For 11 point defects in crystals that contain fluorine, we calculated the maximum atomic spin moment and gap between filled and empty levels with HSE06, using the unnamed plane-wave code. The results are given below. All structures used here were relaxed beforehand with PBEsol.

| crystal | crystal structure | defect | max. spin moment of an atom (μB) | gap between filled and empty levels (eV) |
|---|---|---|---|---|
| K2MnF4 | I4/mmm | H interstitial, cell of 29 atoms | 4.20 | 2.52 |
| MnNiF4 | Cmmm | Mn-on-Ni antisite, cell of 24 atoms | 4.19 | 4.28 |
| Fe2TeSO8F2 | C2 | O vacancy (site 3 of 4), cell of 27 atoms | 4.05 | 2.52 |
| CoF2 | P4_2/mnm | Fe-doped, −1.6% biaxial strain in the (001) plane, cell of 24 atoms | 3.42 | 3.11 |
| NaLiCr2F8 | Immm | Co-doped, cell of 36 atoms | 3.17 | 1.58 |
| CuSnF6 | P-1 | Pb-doped, cell of 32 atoms | 0.86 | 3.02 |
| Na4CuPdF8 | P-1 | F vacancy (site 3 of 4), cell of 27 atoms | 0.81 | 2.51 |
| K2TiF6 | P-3m1 | F interstitial, cell of 28 atoms | 0.47 | 1.96 |
| RbBF4 | Cmcm | Zn-doped, cell of 36 atoms | 0.28 | 2.45 |
| CdPtF6 | R-3 | F interstitial, cell of 33 atoms | 0.20 | 0.07 |
| SrCaF4 | P4/mmm | Ca vacancy, cell of 47 atoms | 0.20 | 0.00 |

Where the gap between filled and empty levels is larger, the maximum atomic spin moment is usually larger too. The trend does not hold for Fe-doped CoF2 and the H interstitial in K2MnF4. Although the gap between filled and empty levels of Fe-doped CoF2 is larger (3.11 eV compared with 2.52 eV), its maximum atomic spin moment is smaller, at 3.42 μB against 4.20 μB. Of the crystals in the table, the Mn-on-Ni antisite in MnNiF4 has the largest gap between filled and empty levels (4.28 eV) and the Ca vacancy in SrCaF4 the smallest gap between filled and empty levels (0.00 eV). The H interstitial in K2MnF4 and the F vacancy in Na4CuPdF8 have nearly the same gap between filled and empty levels (2.52 eV and 2.51 eV) but clearly different values of the maximum atomic spin moment (4.20 μB and 0.81 μB).